Crystals of space group I222 and their lattice parameter a, formation energy and density

This table covers 8 crystals of space group I222. For each, it gives the lattice parameter a, formation energy and density. We calculated them with PBEsol in GPAW 26.7.0. The calculations say nothing about whether these crystals can be made. Some of them exist only on paper.

```
crystal     a (Å)  formation energy (eV/atom)  density (g/cm³)
AlGaIn2Te4  6.845                      -0.154              6.2
GaInTe2     6.829                      -0.226              6.5
GaInSe2     6.471                      -0.411              5.9
GaInS2      6.271                      -0.467              4.7
K4CrCuS4    5.995                      -0.902              2.7
BaTiAg2Se4  6.612                      -0.923              5.7
Na4ZnCdS4   6.183                      -0.945              3.0
ZrHf4SnO12  6.133                      -2.844              4.2
```

- The density and the formation energy tend to rise together. A higher density usually goes with a higher formation energy.
- ZrHf4SnO12 and K4CrCuS4 go against this trend. ZrHf4SnO12 has the higher density of the two, 4.2 g/cm³ against 2.7 g/cm³. Yet its formation energy is lower: -2.844 eV/atom against -0.902 eV/atom.
- The series GaInS2 -0.467 eV/atom, GaInSe2 -0.411 eV/atom, GaInTe2 -0.226 eV/atom changes one element down a group. Its formation energy goes up at each step.
- In this table, the formation energy of AlGaIn2Te4 is the highest, at -0.154 eV/atom. That of ZrHf4SnO12 is the lowest, at -2.844 eV/atom.
- The mean formation energy is -0.315 eV/atom for the 4 crystals that contain indium. It is -1.403 eV/atom for the remaining ones.